The following table holds elastic constant C12, degree of spin polarisation near the Fermi level and maximum atomic spin moment of 8 crystals that contain platinum, as computed with r2SCAN in the unnamed code.

```
crystal,structure,C12 (GPa),degree of spin polarisation (%),max. spin moment of an atom (μB)
DyPtBi,half-Heusler,52,94,4.86
MnPtSb,half-Heusler,101,42,4.12
Mn4Co3Pt,P4/mmm,139,82,3.60
CoPt7,Fm-3m,219,15,2.36
CoPt3,Cu3Au type,195,15,2.26
Ti2VPt,Heusler,114,68,1.55
TiAl2Pt,Heusler,120,81,1.46
Al2CoPt,Heusler,143,40,1.32
```

We see a general tendency for a higher degree of spin polarisation near the Fermi level to go with a lower elastic constant C12. Not every pair follows the pattern. For Mn4Co3Pt and MnPtSb, the degrees of spin polarisation near the Fermi level are 82 % and 42 %, so Mn4Co3Pt has the higher degree of spin polarisation near the Fermi level, yet the elastic constants C12 are 139 GPa and 101 GPa, and the elastic constant C12 of Mn4Co3Pt is the higher one. Averaged over the 4 crystals that contain cobalt, the elastic constant C12 is 174 GPa, against 97 GPa for the rest. The elastic constant C12 spans from 52 GPa for DyPtBi to 219 GPa for CoPt7.